**Crystals of space group R3m, with band gap and effective electron mass**

This table holds calculated band gap and effective electron mass for 11 crystals of space group R3m. The method is GLLB-SC, and the program is GPAW 26.7.0. Before these calculations, the structures had been relaxed with PBE. The column with the mean atomic mass needs no calculation. The formula fixes it.

| crystal | mean atomic mass (u) | band gap (eV) | electron mass (mₑ) |
|---|---|---|---|
| KBrO3 | 33.4 | 6.111 | 0.9 |
| ZrSiC2 | 35.8 | 2.073 | 0.6 |
| Sr2ClF3 | 44.6 | 10.664 | 0.5 |
| TiSnPb2O6 | 67.7 | 4.219 | 0.5 |
| ZnPbTeSe | 119.8 | 1.885 | 0.5 |
| Sr2IBrCl2 | 75.5 | 7.677 | 0.4 |
| GaAlP2 | 39.7 | 2.683 | 0.3 |
| CdPbSe2 | 119.4 | 2.069 | 0.3 |
| CdPbTe2 | 143.7 | 1.711 | 0.2 |
| AlBAs2 | 46.9 | 0.762 | 0.1 |
| Ga2AsP | 61.3 | 1.400 | 0.1 |

The band gap ranges from 0.762 eV for AlBAs2 up to 10.664 eV for Sr2ClF3. Crystals with a larger effective electron mass mostly have a larger band gap too. ZrSiC2 and Sr2IBrCl2 go against this. ZrSiC2 has the larger effective electron mass, 0.6 mₑ to 0.4 mₑ, while its band gap of 2.073 eV is smaller than the 7.677 eV of Sr2IBrCl2.